I ran PET-MAD-S 1.6 calculations in UPET 0.3.1 for 19 crystals of three elements. The table gives their Poisson's ratio, elastic constant C13 and elastic constant C12.

| crystal | structure | Poisson's ratio | C13 (GPa) | C12 (GPa) |
|---|---|---|---|---|
| LaAl3Pt | I4mm | 0.297 | 64.4 | 37 |
| Mg5TeS4 | I-4m2 | 0.330 | 45.6 | 28 |
| AlCu2Pt | P-3m1 | 0.308 | 95.0 | 111 |
| LaTeF | P6_3mc | 0.325 | 23.2 | 38 |
| Ga6SbAs5 | P31m | 0.235 | 23.6 | 39 |
| Mg4TeS3 | P3m1 | 0.336 | 36.2 | 40 |
| Al5In3Sb8 | P3m1 | 0.283 | 24.9 | 34 |
| SrHfBr2 | P-3m1 | 0.185 | 8.0 | 32 |
| CdSnBi2 | I-42d | 0.331 | 31.5 | 32 |
| ZrTaSi2 | R-3m | 0.326 | 122.3 | 79 |
| Ga2InBi3 | P3m1 | 0.263 | 19.9 | 24 |
| TiTa3C3 | R3m | 0.259 | 135.7 | 134 |
| Al3GaPd4 | R3 | 0.305 | 98.4 | 97 |
| Al3Ga3Cu2 | P-4m2 | 0.394 | 59.4 | 60 |
| ScIn5N6 | P3m1 | 0.330 | 95.6 | 110 |
| Mg4Bi2O9 | P-3c1 | 0.267 | 79.6 | 100 |
| Sn4SeS7 | R3m | 0.248 | 22.2 | 27 |
| Al3Cu4Ag3 | P3m1 | 0.325 | 71.5 | 84 |
| Si3As3N | P6_3/m | 0.289 | 54.5 | 52 |

For elastic constant C13, TiTa3C3 is at the top with 135.7 GPa. SrHfBr2 is at the bottom with 8.0 GPa. Crystals with a higher elastic constant C12 mostly have a higher elastic constant C13 as well. It is a tendency, not a strict rule. Against this, LaTeF has a higher elastic constant C12 than Mg5TeS4 (38 GPa against 28 GPa). Its elastic constant C13, 23.2 GPa, is lower than that of Mg5TeS4, 45.6 GPa.